Results for films that contain silicon: work function, surface energy and mean nearest-neighbour distance

Below are the work function, surface energy and mean nearest-neighbour distance of 10 films that contain silicon. None of these values is measured: each was calculated with PBE, using GPAW 26.7.0.

```
crystal          crystal structure    film  work function (eV)  surface energy (J/m²)  mean nearest-neighbour distance (Å)
PdSi(001)                    P2_13   7.3 Å                4.58                    0.6                               2.4802
SrSi(001)                     Cmcm  10.1 Å                2.89                    0.6                               2.8356
Mg6SiGeSn(100)                Imm2   6.9 Å                4.09                    0.7                               2.7555
Pd2SiGe(100)                Pmn2_1   5.2 Å                4.53                    1.1                               2.4379
TiSi2(001)                    Fddd   8.6 Å                3.67                    1.9                               2.5152
TiTaSi2(100)                  Immm   5.4 Å                4.15                    2.0                               2.5834
TiMoSi4(110)                  F222   4.1 Å                4.11                    2.1                               2.4423
AlCo2Si2(10-10)              P-3m1  10.2 Å                4.72                    2.2                               2.2862
Zr3Si2(100)                 P4/mbm   7.1 Å                3.56                    2.2                               2.6297
ZrBeSi(11-20)             P6_3/mmc   9.3 Å                4.38                    2.3                               2.3678
```

As the work function becomes larger, the mean nearest-neighbour distance mostly becomes smaller, with some exceptions. PdSi(001) and ZrBeSi(11-20) go against this tendency. The work function is larger for PdSi(001) (4.58 eV) than for ZrBeSi(11-20) (4.38 eV), whereas the mean nearest-neighbour distance of PdSi(001), 2.4802 Å, is larger than that of ZrBeSi(11-20), 2.3678 Å. Of the crystals in the table, AlCo2Si2(10-10) has the largest work function (4.72 eV) and SrSi(001) the smallest work function (2.89 eV).